A table of maximum zone-centre phonon frequencies without LO shift for crystals of space group I4/mmm that contain nitrogen

Using UPET at the PET-OMat-S level, the maximum zone-centre phonon frequencies without LO shift were worked out for 10 crystals of space group I4/mmm that contain nitrogen, as the table shows. No calculation was needed for the mean atomic mass, which followed from each formula.

```
crystal   max. phonon at Γ, no LO shift (cm⁻¹)  mean atomic mass (u)
W4N3                                    599.82                111.05
Hf2CrN3                                 669.94                 75.17
Hf2RuN3                                 728.97                 83.35
Zr7HfN8                                 475.30                 58.07
Hf2Si3N5                                737.09                 51.13
ZrV4N5                                  660.95                 36.50
HfTi6N7                                 602.87                 40.27
YSc2N3                                  572.79                 36.81
LiCu2N2                                 892.57                 32.41
ZrHf2CN2                                575.18                 81.37
```

There was no obvious pattern connecting the mean atomic mass to the maximum zone-centre phonon frequency without LO shift in this set. Among the 3 crystals that contain zirconium, the maximum zone-centre phonon frequency without LO shift averaged 570.48 cm⁻¹, against 686.29 cm⁻¹ among the rest. No crystal in the table exceeded the maximum zone-centre phonon frequency without LO shift of LiCu2N2, which came to 892.57 cm⁻¹, and none fell below the 475.30 cm⁻¹ of Zr7HfN8.